The following table gives the effective electron mass and band gap of 13 crystals of space group Cm that contain oxygen, as calculated with PBE+D3(BJ) in CP2K 2026.2. The atomic positions and cell shapes were taken from an earlier relaxation with PBEsol. The mean atomic mass required no calculation of the crystal and was obtained from the formula alone.

| crystal | mean atomic mass (u) | electron mass (mₑ) | band gap (eV) |
|---|---|---|---|
| MgZn2CdO4 | 41.43 | 0.17 | 0.9 |
| ZnAl4CdO8 | 29.55 | 0.35 | 2.1 |
| Mg2Al3GaO8 | 23.38 | 0.33 | 3.4 |
| AlInO3 | 37.96 | 0.26 | 2.1 |
| MgZn4O5 | 36.58 | 0.19 | 1.1 |
| MgZn3CdO5 | 41.28 | 0.16 | 0.8 |
| Al2GaInO6 | 33.45 | 0.31 | 2.8 |
| In2SiGeO7 | 40.21 | 0.30 | 2.5 |
| Ga3InO6 | 42.00 | 0.22 | 1.7 |
| MgZn2Cd2O5 | 45.99 | 0.13 | 0.5 |
| MgZnCd3O5 | 50.69 | 0.09 | 0.3 |
| Al3GaO6 | 24.67 | 0.37 | 3.9 |
| MgZnO2 | 30.42 | 0.26 | 1.9 |

Among these crystals, MgZnCd3O5 had the smallest band gap (0.3 eV) and Al3GaO6 the largest (3.9 eV). A tendency was apparent for the band gap to be larger in crystals whose effective electron mass was larger. An exception to this tendency was ZnAl4CdO8: its effective electron mass was larger than that of Al2GaInO6 (0.35 mₑ against 0.31 mₑ), yet its band gap was smaller (2.1 eV against 2.8 eV). Among the crystals in the table, 7 contain zinc. Their mean band gap was 1.1 eV, while that of the others was 2.7 eV.